For 6 crystals of space group Amm2 that contain nitrogen we calculated the volume per atom, formation energy and band gap with rVV10 in the unnamed plane-wave code, and the results are gathered in the table below.

```json
[
  {"crystal": "B2PN", "volume per atom (Å³)": 12.84, "formation energy (eV/atom)": -0.26, "band gap (eV)": 1.1},
  {"crystal": "GaB2PN2", "volume per atom (Å³)": 13.54, "formation energy (eV/atom)": -0.25, "band gap (eV)": 1.1},
  {"crystal": "AlB2PN2", "volume per atom (Å³)": 13.33, "formation energy (eV/atom)": -0.51, "band gap (eV)": 1.0},
  {"crystal": "InB2PN2", "volume per atom (Å³)": 14.42, "formation energy (eV/atom)": 0.01, "band gap (eV)": 0.5},
  {"crystal": "InBN2", "volume per atom (Å³)": 13.57, "formation energy (eV/atom)": 0.16, "band gap (eV)": 0.0},
  {"crystal": "InB2N3", "volume per atom (Å³)": 11.80, "formation energy (eV/atom)": -0.32, "band gap (eV)": 0.0}
]
```

Crystals with a larger volume per atom mostly have a higher formation energy as well, although the trend is not strict. The tendency does not hold for AlB2PN2 and B2PN. Although the volume per atom of AlB2PN2 is larger (13.33 Å³ against 12.84 Å³), its formation energy is lower than that of B2PN (-0.51 eV/atom against -0.26 eV/atom). Looking at the volume per atom, the values span from 11.80 Å³ for InB2N3 to 14.42 Å³ for InB2PN2.